## The density of states near the Fermi level and maximum atomic spin moment of ruthenium-doped crystals

We calculated the density of states near the Fermi level and maximum atomic spin moment for 7 ruthenium-doped crystals with r2SCAN in the unnamed code. The results are given in the table. We took the crystal structures as previously relaxed with PBEsol.

\begin{tabular}{lrrrr}
\hline
crystal & crystal structure & defect & DOS within 0.4 eV of the Fermi level (states/eV per atom) & max. spin moment of an atom (μB) \\
\hline
Mn2CoIrGe2 & P-6m2 & Ru-doped, cell of 36 atoms & 0.5 & 3.52 \\
Fe3NiPdPt & Amm2 & Ru-doped, cell of 36 atoms & 0.6 & 3.16 \\
Fe & bcc & Ru-doped, cell of 32 atoms & 0.7 & 2.69 \\
FeCo2NiB2 & Cm & Ru-doped, cell of 36 atoms & 0.7 & 2.52 \\
CoRh & WC type & Ru-doped, cell of 36 atoms & 0.9 & 2.19 \\
FeGe & P2\_13 & Ru-doped, cell of 32 atoms & 0.7 & 1.91 \\
NbVAs2Cl2 & P2/m & Ru-doped, cell of 24 atoms & 0.4 & 1.60 \\
\hline
\end{tabular}

Knowing the density of states near the Fermi level of a crystal in this set did not tell us much about its maximum atomic spin moment. The maximum atomic spin moment was largest for Ru-doped Mn2CoIrGe2 and smallest for Ru-doped NbVAs2Cl2, with values of 3.52 μB and 1.60 μB.